# Mean nearest-neighbour distance and surface energy of films with (110) faces that contain titanium from calculation

The following table gives calculated values of mean nearest-neighbour distance and surface energy for 10 films with (110) faces that contain titanium. The calculations were carried out in SevenNet at the SevenNet-l3i5 level.

```
crystal,crystal structure,film,mean nearest-neighbour distance (Å),surface energy (J/m²)
ZrTi3CrN5(110),I4mm,8.6 Å,2.02,1.1
TiZn(110),CsCl type,13.2 Å,2.75,1.3
Ti(110),fcc,12.9 Å,2.78,1.4
TiAlNi2(110),Heusler,4.1 Å,2.37,1.4
TiNbSi4(110),F222,4.1 Å,2.65,1.6
TiVC2(110),P4/mmm,8.4 Å,2.05,1.6
TiTaRu2(110),Heusler,8.8 Å,2.62,1.6
Ti2MnCo(110),P4/mmm,6.2 Å,2.49,1.8
TiNbRu2(110),Heusler,4.4 Å,2.51,1.8
TiCuRu2(110),P4/mmm,6.5 Å,2.56,2.3
```

Across this table, the surface energy and the mean nearest-neighbour distance show no clear relation to each other.